# Distance to the site's neighbours, substitution energy and change in volume per atom of zinc-doped crystals

We list 19 zinc-doped crystals in the table below. Each row shows the distance to the site's neighbours, substitution energy and change in volume per atom of one crystal. These values were computed with PET-OMat-S+D3(BJ) in UPET.

| crystal | crystal structure | defect | mean distance to neighbours (Å) | substitution energy (eV) | change in volume (%) |
|---|---|---|---|---|---|
| NaBiF4 | R-3m | Zn-doped, cell of 24 atoms | 2.316 | 2.40 | -6.684 |
| Hg3TeS2 | P3m1 | Zn-doped, cell of 24 atoms | 2.471 | -0.84 | -2.235 |
| GaInSeS | R3m | Zn-doped, cell of 28 atoms | 2.450 | 0.36 | -1.773 |
| TaInO4 | P2/c | Zn-doped, cell of 24 atoms | 2.154 | 2.43 | -1.615 |
| In2O3 | R-3c | Zn-doped, cell of 30 atoms | 2.175 | 2.15 | -1.048 |
| AlGaIn2SbAs3 | Pm | Zn-doped, cell of 32 atoms | 2.498 | 0.45 | -0.468 |
| Ga8Se5S3 | P3m1 | Zn-doped, cell of 48 atoms | 2.440 | 0.73 | -0.432 |
| AlGaIn2Sb4 | Pmm2 | Zn-doped, cell of 32 atoms | 2.642 | 0.29 | -0.379 |
| AlGaSbAs | Pmm2 | Zn-doped, cell of 32 atoms | 2.536 | 0.42 | -0.341 |
| AlGa2InAs4 | R3m | Zn-doped, cell of 48 atoms | 2.465 | 0.56 | -0.185 |
| GaAlP2 | P-4m2 | Zn-doped, cell of 32 atoms | 2.355 | 0.78 | 0.022 |
| Al3As2P | I-4m2 | Zn-doped, cell of 30 atoms | 2.408 | 1.04 | 0.025 |
| ZrPtSi | Pnma | Zn-doped, cell of 24 atoms | 2.504 | 1.90 | 0.071 |
| MoS2 | P6_3/mmc | Zn-doped, cell of 54 atoms | 2.466 | 4.46 | 0.254 |
| RbAu | CsCl type | Zn-doped, cell of 32 atoms | 3.652 | 0.89 | 0.732 |
| LaGaO3 | R-3c | Zn-doped, cell of 30 atoms | 2.060 | 2.49 | 0.913 |
| Al3GaB2N6 | Cm | Zn-doped, cell of 36 atoms | 1.978 | 3.78 | 0.992 |
| GaAl3N4 | P-43m | Zn-doped, cell of 32 atoms | 2.022 | 4.04 | 1.287 |
| SiO2 | P4_2/mnm | Zn-doped, cell of 24 atoms | 1.955 | 8.06 | 4.316 |

In most cases, the crystal with the higher substitution energy has the smaller distance to the site's neighbours. Compare Zn-doped MoS2 with Zn-doped In2O3. The substitution energy is higher for Zn-doped MoS2 (4.46 eV against 2.15 eV). The distance to the site's neighbours is larger for Zn-doped MoS2 (2.466 Å against 2.175 Å). This runs against the tendency. The comparison of Zn-doped RbAu with Zn-doped GaInSeS also runs against the tendency. The substitution energy is 0.89 eV for Zn-doped RbAu and 0.36 eV for Zn-doped GaInSeS, so it is higher for Zn-doped RbAu. The distance to the site's neighbours is 3.652 Å for Zn-doped RbAu and 2.450 Å for Zn-doped GaInSeS, so it is larger for Zn-doped RbAu. Of the crystals in the table, 4 contain oxygen. For these, the substitution energy averages 3.78 eV. For the rest, it averages 1.42 eV. The substitution energy ranges from -0.84 eV for Zn-doped Hg3TeS2 to 8.06 eV for Zn-doped SiO2. These defects are uncharged. Their energies refer to atoms exchanged with the pure elements.